# Crystals that contain aluminium compared by maximum zone-centre phonon frequency without LO shift, mean nearest-neighbour distance, density of states near the Fermi level and Fermi velocity

Here we have 20 crystals that contain aluminium. For each one, the maximum zone-centre phonon frequency without LO shift, mean nearest-neighbour distance, density of states near the Fermi level and Fermi velocity were calculated with PBE in VASP 6.6.1.

| crystal | max. phonon at Γ, no LO shift (cm⁻¹) | mean nearest-neighbour distance (Å) | DOS within 0.2 eV of the Fermi level (states/eV per atom) | mean Fermi velocity (×10⁵ m/s) |
|---|---|---|---|---|
| LuAlAu (half-Heusler) | 194 | 2.8222 | 1.2 | 2.532 |
| AlIn (P4/mmm) | 194 | 3.1208 | 0.4 | 14.565 |
| AlTlSeS (P4/mmm) | 200 | 2.7974 | 0.4 | 8.084 |
| YZnAlPd (F-43m) | 208 | 2.8750 | 0.4 | 5.969 |
| AlTlNi2 (P4/mmm) | 230 | 2.6674 | 0.5 | 6.479 |
| AlGa (P4/mmm) | 233 | 2.8800 | 0.4 | 14.590 |
| TiTaAlRu (P4mm) | 280 | 2.7163 | 1.1 | 2.434 |
| Ti2AlGa (P4/mmm) | 296 | 2.8101 | 0.8 | 3.509 |
| Al2CuRh (Heusler) | 297 | 2.5991 | 0.4 | 8.442 |
| Al2CuAg (Pmm2) | 308 | 2.6816 | 0.3 | 8.482 |
| TiAlNi2 (Heusler) | 313 | 2.5529 | 0.9 | 3.025 |
| Al2Ru (antifluorite) | 314 | 2.5401 | 0.4 | 7.448 |
| Al2CoCu (Heusler) | 315 | 2.5280 | 0.5 | 5.430 |
| MnAlCoCu (P4mm) | 326 | 2.5158 | 0.5 | 4.529 |
| Ti2AlCu (Pmmm) | 331 | 2.6583 | 1.0 | 2.994 |
| Al2RhRu (Heusler) | 331 | 2.5961 | 0.3 | 7.957 |
| AlCo2W (P4/mmm) | 346 | 2.5503 | 0.5 | 3.820 |
| Li2AlAg (Heusler) | 387 | 2.7146 | 0.3 | 10.305 |
| Al2CuRu (P4/mmm) | 398 | 2.5862 | 0.3 | 6.528 |
| NbAlC2 (R-3m) | 713 | 2.1865 | 0.2 | 6.733 |

The Fermi velocity and the density of states near the Fermi level tend to go opposite ways. A higher Fermi velocity usually comes with a lower density of states near the Fermi level. There can be exceptions. Not every pair follows this. For AlGa, the Fermi velocity is 14.590 ×10⁵ m/s, above the 6.733 ×10⁵ m/s of NbAlC2. But the density of states near the Fermi level of AlGa is 0.4 states/eV per atom, which is higher than the 0.2 states/eV per atom of NbAlC2. In the table, AlGa has the highest Fermi velocity. That value is 14.590 ×10⁵ m/s. At the other end sits TiTaAlRu, with 2.434 ×10⁵ m/s. Group the crystals. The 4 that contain titanium have a mean Fermi velocity of 2.990 ×10⁵ m/s. The remaining ones have a mean of 7.618 ×10⁵ m/s.